### Calculated density of states near the Fermi level and defect formation energy for point defects in crystals that contain silicon

The following density of states near the Fermi level and defect formation energy values were obtained from unnamed-code calculations with r2SCAN. The set comprised 9 point defects in crystals that contain silicon.

```
crystal   crystal structure                                             defect  DOS within 0.4 eV of the Fermi level (states/eV per atom)  defect formation energy (eV)
Ti3WSi8                Amm2   W-on-Ti antisite (site 2 of 2), cell of 36 atoms                                                       0.38                         2.159
CaSi2                  R-3m         Si vacancy (site 2 of 2), cell of 23 atoms                                                       0.23                         2.523
Ni3PtSi4                 Pm  Pt-on-Ni antisite (site 2 of 3), cell of 32 atoms                                                       0.26                        −0.251
CoNi3Si8               Cmmm        Si vacancy (next to 4 Ni), cell of 23 atoms                                                       0.24                         1.400
WSiGe                  C2/m                Si-on-Ge antisite, cell of 36 atoms                                                       0.15                        −0.608
W3Si5Ge                Fmm2                   O interstitial, cell of 28 atoms                                                       0.17                         1.735
HfNi2Si2             I4/mmm                Hf-on-Ni antisite, cell of 25 atoms                                                       0.42                         2.821
PdPtSiGe             Pmc2_1                  Pt interstitial, cell of 33 atoms                                                       0.26                         1.116
Co2NiSi6             I4/mmm                Si-on-Co antisite, cell of 45 atoms                                                       0.18                         2.966
```

Across these crystals, the density of states near the Fermi level gave no useful indication of the defect formation energy. The Si-on-Co antisite in Co2NiSi6 came out with the highest defect formation energy, 2.966 eV. At the other end, the Si-on-Ge antisite in WSiGe gave −0.608 eV. The mean defect formation energy was 0.748 eV among the 3 crystals that contain germanium and 1.936 eV among the rest. The energies listed were for neutral defects, referenced to the pure elements as the source and sink of atoms.